This table holds density and density of states near the Fermi level of 12 crystals of two elements. None of it is measured. I calculated everything with PBEsol in ABINIT.

| crystal | structure | density (g/cm³) | DOS within 0.2 eV of the Fermi level (states/eV per atom) |
|---|---|---|---|
| MgH2 | fluorite | 1.655 | 0.08 |
| CaSi2 | CdI2 type | 2.558 | 0.20 |
| YP | rock salt | 4.528 | 0.11 |
| SiSn | R-3m | 4.565 | 0.25 |
| LaS | rock salt | 5.810 | 0.56 |
| CaPd | CsCl type | 5.838 | 0.39 |
| ScIn3 | Cu3Au type | 7.307 | 0.49 |
| SnC | WC type | 7.593 | 0.48 |
| NbC | NiAs type | 7.917 | 0.48 |
| SiPb | I-4m2 | 8.319 | 0.47 |
| HgTe | rock salt | 10.081 | 0.57 |
| CaPt2 | cubic Laves | 13.023 | 0.71 |

Where the density is higher, the density of states near the Fermi level is mostly higher as well. SiPb and LaS go against this. SiPb has the higher density (8.319 g/cm³ against 5.810 g/cm³), yet its density of states near the Fermi level is lower: 0.47 states/eV per atom against 0.56 states/eV per atom. Of all entries, CaPt2 has the highest density of states near the Fermi level (0.71 states/eV per atom) and MgH2 the lowest (0.08 states/eV per atom).